For this part of the report we calculated the elastic constant C12 and elastic constant C44 of 11 crystals of four elements using PET-MAD-S 1.6 in UPET, and the results are collected in the table.

\begin{tabular}{lrrr}
\hline
crystal & structure & C12 (GPa) & C44 (GPa) \\
\hline
HfTi2NbN4 & P4mm & 220.3 & 72.2 \\
TaW2Mo2C5 & P3m1 & 152.5 & 173.7 \\
ZrHfSi2S8 & P422 & 90.9 & 48.8 \\
YHfCu2Si4 & P4mm & 65.2 & 97.0 \\
GaInTeSe & P3m1 & 58.6 & 7.3 \\
GaIn4As3N2 & R3m & 49.9 & 27.3 \\
MgAg2GeS4 & I-4 & 49.3 & 19.6 \\
Al8SbAs3P4 & R3m & 41.9 & 35.7 \\
HgSnPb2Te4 & P4/mmm & 39.6 & 9.5 \\
Rb4VGaF12 & P-3m1 & 17.9 & 8.6 \\
K6TaNbSe8 & R3 & 15.1 & 9.4 \\
\hline
\end{tabular}

In general, the elastic constant C12 and the elastic constant C44 go up together, although not in every case. This does not hold for GaInTeSe and Al8SbAs3P4, though: the elastic constant C12 of GaInTeSe is higher (58.6 GPa compared with 41.9 GPa), yet its elastic constant C44 is lower than that of Al8SbAs3P4 (7.3 GPa compared with 35.7 GPa). Of all the crystals in the table, TaW2Mo2C5 has the highest elastic constant C44 (173.7 GPa) and GaInTeSe the lowest (7.3 GPa).